## Computed minimum direct gap, ionisation energy and electron affinity for a set of films that contain silver

Calculations with r2SCAN in GPAW supply the minimum direct gap, ionisation energy and electron affinity of the 7 films that contain silver gathered in the following table. Prior to the calculations, PBEsol was used to relax the crystal structures.

| crystal | crystal structure | film | minimum direct gap (eV) | ionisation energy (eV) | electron affinity (eV) |
|---|---|---|---|---|---|
| Cu4Ag2S3(001) | – | 8 Å, Ag at the surface | 0.86 | 3.9 | 3.0 |
| CaAgSb(010) | Pnma | 9.1 Å | 0.70 | 3.8 | 3.1 |
| LiAgCl2(110) | – | 7 Å, Ag at the surface | 2.91 | 6.2 | 3.7 |
| AgCl(001) | rock salt | 8.2 Å | 3.11 | 5.5 | 3.9 |
| K2AgF3(110) | – | 11 Å, Ag at the surface | 2.94 | 6.5 | 4.0 |
| AgGaS2(110) | I-42d | 10.0 Å | 2.12 | 6.2 | 4.1 |
| Li8Ag2O5(111) | – | 13 Å, Ag at the surface | 0.27 | 4.6 | 4.3 |

As a rule, the minimum direct gap tends to be larger where the ionisation energy is higher. Against this tendency, LiAgCl2(110) has a higher ionisation energy than AgCl(001) (6.2 eV against 5.5 eV) but a smaller minimum direct gap (2.91 eV against 3.11 eV). With 3.11 eV, AgCl(001) has the largest minimum direct gap in the table, and Li8Ag2O5(111) has the smallest, at 0.27 eV.